### Mean nearest-neighbour distance and surface energy of films that contain calcium

The following table covers 12 films that contain calcium. Their mean nearest-neighbour distance and surface energy are not measured values but results of PBEsol calculations that I carried out with GPAW.

| crystal | crystal structure | film | mean nearest-neighbour distance (Å) | surface energy (J/m²) |
|---|---|---|---|---|
| CaCO(100) | I4mm | 3.6 Å | 1.64 | 0.551 |
| Ca3BN3(110) | P4/mmm | 10.0 Å | 1.88 | 0.657 |
| BaCaZr2O6(100) | Imm2 | 11.7 Å | 2.10 | 1.093 |
| SrCa2F6(100) | I4/mmm | 5.9 Å | 2.34 | 0.636 |
| Ca2AuN(010) | Cmcm | 4.9 Å | 2.52 | 0.672 |
| CaSi(001) | Cmcm | 5.8 Å | 2.73 | 1.022 |
| CaGaAgSb2(11-20) | P3m1 | 6.8 Å | 2.75 | 0.506 |
| CaS(001) | rock salt | 8.5 Å | 2.79 | 0.493 |
| Rb2CaHfSe4(010) | C2/m | 6.1 Å | 2.80 | 0.542 |
| CaTe(110) | rock salt | 8.9 Å | 3.05 | 0.662 |
| Ca2AuBi(110) | Heusler | 7.9 Å | 3.14 | 0.598 |
| Ca2In(010) | Pnma | 8.0 Å | 3.19 | 0.737 |

Among these crystals, the surface energy reaches its maximum of 1.093 J/m² for BaCaZr2O6(100) and its minimum of 0.493 J/m² for CaS(001). No clear trend links the mean nearest-neighbour distances in the table to the surface energies. CaSi(001) and CaGaAgSb2(11-20) are almost alike in mean nearest-neighbour distance, at 2.73 Å and 2.75 Å, while their surface energy differs clearly, being 1.022 J/m² for CaSi(001) and 0.506 J/m² for CaGaAgSb2(11-20).